# Results for crystals of space group Cc: calculated mean nearest-neighbour distance and band gap

For each of 11 crystals of space group Cc, the mean nearest-neighbour distance and band gap given in the table were obtained from LDA calculations carried out with CP2K 2026.2.

```
crystal  mean nearest-neighbour distance (Å)  band gap (eV)
Si5GeN8                               1.7256           4.52
Na4PbO3                               2.1778           2.09
MgZnSeS                               2.3731           2.07
Na4GeO3                               2.0385           1.92
Na4SnO3                               2.1365           1.81
SiC3                                  1.6389           1.39
AlIn2P3                               2.4026           1.38
Si5GeP8                               2.2324           0.50
BiSbN2O                               2.1198           0.38
Cu2SnS3                               2.2734           0.00
SiC                                   1.7382           0.00
```

The data do not indicate a systematic dependence of the band gap on the mean nearest-neighbour distance. Si5GeN8 and SiC have nearly the same mean nearest-neighbour distance (1.7256 Å and 1.7382 Å), yet their band gap values differ clearly, at 4.52 eV against 0.00 eV. The 3 crystals that contain germanium have a mean band gap of 2.31 eV, compared with 1.14 eV for the remaining ones. Moving down the group for the element that varies gives Na4GeO3 1.92 eV, Na4SnO3 1.81 eV, Na4PbO3 2.09 eV, a sequence in which the band gap follows no single direction.

The band gaps obtained with LDA are, as a rule, smaller than measured band gaps.